For each of 11 crystals that contain cobalt, the maximum atomic spin moment and maximum zone-centre phonon frequency without LO shift were calculated using r2SCAN as implemented in the unnamed plane-wave code, and the results are collected in the following table.

```
crystal            max. spin moment of an atom (μB)  max. phonon at Γ, no LO shift (cm⁻¹)
Fe2CoPt5 (I4/mmm)                               3.5                                   236
CoMo (P4/mmm)                                   2.0                                   240
CoW (CsCl type)                                 1.8                                   225
ZrCo (CsCl type)                                1.5                                   194
Sc2GaCo (P4/mmm)                                1.5                                   266
TiCo (CsCl type)                                1.4                                   243
Al2Co (CdI2 type)                               1.1                                   350
Al4CoNi3 (P4/mmm)                               1.1                                   397
Al2CoNi (P4/mmm)                                1.0                                   395
CoSi (CsCl type)                                1.0                                   291
CoNiS2 (R-3m)                                   0.8                                   444
```

Across the table, the maximum zone-centre phonon frequency without LO shift is highest for CoNiS2 (444 cm⁻¹) and lowest for ZrCo (194 cm⁻¹). Crystals with a larger maximum atomic spin moment generally have a lower maximum zone-centre phonon frequency without LO shift, although the trend is not without exceptions. CoMo and ZrCo provide a counterexample. The maximum atomic spin moment of CoMo is larger (2.0 μB against 1.5 μB), but the maximum zone-centre phonon frequency without LO shift of CoMo is higher (240 cm⁻¹ against 194 cm⁻¹). The mean maximum zone-centre phonon frequency without LO shift is 412 cm⁻¹ for the 3 crystals that contain nickel and 256 cm⁻¹ for those that do not.